## Comparing minimum optical phonon frequency, Debye temperature and maximum zone-centre phonon frequency without LO shift in crystals of space group Pmmm

The table below collects the minimum optical phonon frequency, Debye temperature and maximum zone-centre phonon frequency without LO shift for 9 crystals of space group Pmmm, computed with EAM in LAMMPS 22 Jul 2025.

```
crystal      min. optical phonon at Γ (cm⁻¹)  elastic Debye temperature (K)  max. phonon at Γ, no LO shift (cm⁻¹)
CoCuPdPt                                 122                            293                                   253
FeCoNi2                                  105                            408                                   311
Fe2CoAg                                  103                            303                                   248
FeCoPd2                                   93                            339                                   252
FePd3                                     91                            311                                   231
Fe2CoNi3Pt2                               88                            301                                   279
NiPdPt2                                   72                            271                                   218
FeCoPt2                                   70                            278                                   240
Fe3Ni4Pt                                  66                            340                                   304
```

There's a trend here: go to a higher maximum zone-centre phonon frequency without LO shift and the Debye temperature tends to be higher too. Not every pair fits. With 253 cm⁻¹, CoCuPdPt has a higher maximum zone-centre phonon frequency without LO shift than FePd3 (231 cm⁻¹), and still its Debye temperature of 293 K is lower than that of FePd3, 311 K. Next, Fe2CoNi3Pt2 and FeCoPd2 give us one more exception. Even though Fe2CoNi3Pt2 has the higher maximum zone-centre phonon frequency without LO shift (279 cm⁻¹, compared with 252 cm⁻¹ for FeCoPd2), the Debye temperature of Fe2CoNi3Pt2 is lower, at 301 K against 339 K. On average, the 5 crystals that contain platinum come to a Debye temperature of 297 K, while the remaining crystals average 340 K. If we look down the Debye temperature column, FeCoNi2 has the highest Debye temperature, 408 K, while NiPdPt2 has the lowest Debye temperature, 271 K.